**Computed mean nearest-neighbour distance, net spin moment per atom and energy above the bulk of sheets that contain vanadium**

For 7 sheets that contain vanadium, the mean nearest-neighbour distance, net spin moment per atom and energy above the bulk given here come from PBE+D3(BJ) calculations run in VASP 6.6.1.

| crystal | form | mean nearest-neighbour distance (Å) | net moment per atom (μB) | energy above the bulk (J/m²) |
|---|---|---|---|---|
| VAsBr | 2 layers | 2.51 | 0.194 | 0.69 |
| V2WMoO10 | 2 layers | 1.73 | 0.143 | 0.64 |
| VSe2 | 3 layers | 2.47 | 0.127 | 0.61 |
| NbVAs2Br2 | single layer | 2.54 | 0.179 | 0.57 |
| Hf2VSe6 | 2 layers | 2.58 | 0.130 | 0.50 |
| V2CO2 | 2 layers | 1.82 | 0.148 | 0.46 |
| V2AsPS6 | 2 layers | 2.23 | 0.400 | 0.41 |

The energy above the bulk of VAsBr, 0.69 J/m², is the highest energy above the bulk listed, while that of V2AsPS6, 0.41 J/m², is the lowest energy above the bulk. The table gives no sign of a systematic relation between net spin moment per atom and energy above the bulk.